## Calculated maximum shift of a host atom and outward shift of the neighbours of point defects in crystals that contain titanium

For 9 point defects in crystals that contain titanium, the maximum shift of a host atom and outward shift of the neighbours were calculated with PET-OMat-S using UPET, and the results are collected in the following table.

| crystal | crystal structure | defect | max. shift of a host atom (Å) | mean outward shift of neighbours (Å) |
|---|---|---|---|---|
| ZrTiSnSe6 | – | Se vacancy (next to 2 Ti and 1 Zr), sheet, cell of 26 atoms | 0.53 | 0.403 |
| ZrTiSi2 | Pmc2_1 | Si vacancy (next to 2 Si, 3 Ti and 4 Zr), cell of 31 atoms | 0.11 | −0.022 |
| Ti2Ta2C3 | R3m | C vacancy (site 3 of 3), cell of 27 atoms | 0.14 | 0.024 |
| Zr2TiPtSi4 | Pm | Pt-on-Si antisite (next to 2 Pt, 3 Si, 1 Ti and 4 Zr), cell of 32 atoms | 0.20 | 0.047 |
| TiAl | WC type | Al vacancy, cell of 35 atoms | 0.02 | 0.002 |
| Hf3TiNbC5 | R3m | C vacancy (site 4 of 5), cell of 29 atoms | 0.10 | 0.093 |
| TiAl2 | Cmcm | Al vacancy (next to 8 Al and 4 Ti), cell of 35 atoms | 0.09 | −0.021 |
| TiSiO4 | Cmmm | O vacancy (next to 2 Si and 1 Ti), cell of 23 atoms | 0.32 | 0.280 |
| TiVO4 | P-42_1m | O vacancy (next to 2 Ti and 1 V), cell of 23 atoms | 0.34 | 0.267 |

The Se vacancy in ZrTiSnSe6 has the largest outward shift of the neighbours in the table, 0.403 Å, and the Si vacancy in ZrTiSi2 the smallest outward shift of the neighbours, −0.022 Å. On the whole, a larger maximum shift of a host atom goes with a larger outward shift of the neighbours in this table. The Si vacancy in ZrTiSi2 and the Al vacancy in TiAl run against this tendency: the maximum shift of a host atom of the Si vacancy in ZrTiSi2 is larger (0.11 Å against 0.02 Å), yet its outward shift of the neighbours is smaller (−0.022 Å against 0.002 Å).